**Band gaps across crystals of space group P-42m**

Below are 13 crystals of space group P-42m with their band gaps, calculated with r2SCAN using GPAW. Relaxation of the structures was done separately, with PBEsol. Mean atomic masses were taken from the formulas rather than calculated.

| crystal | mean atomic mass (u) | band gap (eV) |
|---|---|---|
| B4AsPN2 | 22 | 0.165 |
| ScGaB2N4 | 24 | 2.723 |
| YAl2GaN4 | 34 | 2.381 |
| Si14GeSn | 37 | 0.495 |
| Y2ScGaN4 | 44 | 0.948 |
| Zr3HfO8 | 48 | 4.716 |
| YGa2InN4 | 50 | 1.291 |
| ScGaIn2N4 | 50 | 1.716 |
| In4AsPN2 | 74 | 0.000 |
| Mg2ZnCdTe4 | 92 | 2.130 |
| Li2HgI4 | 103 | 2.047 |
| Ag2HgI4 | 132 | 1.417 |
| ZnCdHg2Te4 | 136 | 0.514 |

The band gap does not follow the mean atomic mass in any clear way. The range of band gap runs from 0.000 eV for In4AsPN2 up to 4.716 eV for Zr3HfO8.